Table of shear modulus, transverse speed of sound, minimum optical phonon frequency and elastic constant C11 for crystals of space group P4mm

The table lists 7 crystals of space group P4mm. For each one it gives the shear modulus, transverse speed of sound, minimum optical phonon frequency and elastic constant C11. All values were calculated with PBEsol in the unnamed code.

| crystal | shear modulus (GPa) | transverse speed of sound (km/s) | min. optical phonon at Γ (cm⁻¹) | C11 (GPa) |
|---|---|---|---|---|
| NbAlCuRh | 92.57 | 3.299 | 147.1 | 295.4 |
| Sr2Li2SeSF2 | 32.53 | 2.872 | 88.7 | 110.5 |
| Ti2CuRu | 71.84 | 3.058 | 151.9 | 238.5 |
| Th2AsIO2 | 45.69 | 2.228 | 69.7 | 162.5 |
| Th2SbIO2 | 54.71 | 2.384 | 78.7 | 156.9 |
| Th2PIO2 | 42.88 | 2.232 | 65.2 | 169.3 |
| Zr2Nb2CN | 84.92 | 3.389 | 99.0 | 335.1 |

As a rule, a higher elastic constant C11 comes with a higher shear modulus. There may be exceptions. Not all crystals follow it. Th2PIO2 has a higher elastic constant C11 than Th2SbIO2, 169.3 GPa versus 156.9 GPa. Its shear modulus, however, is lower: 42.88 GPa versus 54.71 GPa. Group the crystals by whether they contain thorium. The 3 that do have a mean elastic constant C11 of 162.9 GPa. Those that do not have a mean of 244.9 GPa. Sr2Li2SeSF2 has the lowest elastic constant C11 of all entries. Zr2Nb2CN has the highest elastic constant C11.

These calculations do not show whether all of these crystals can be made. Some exist only on paper.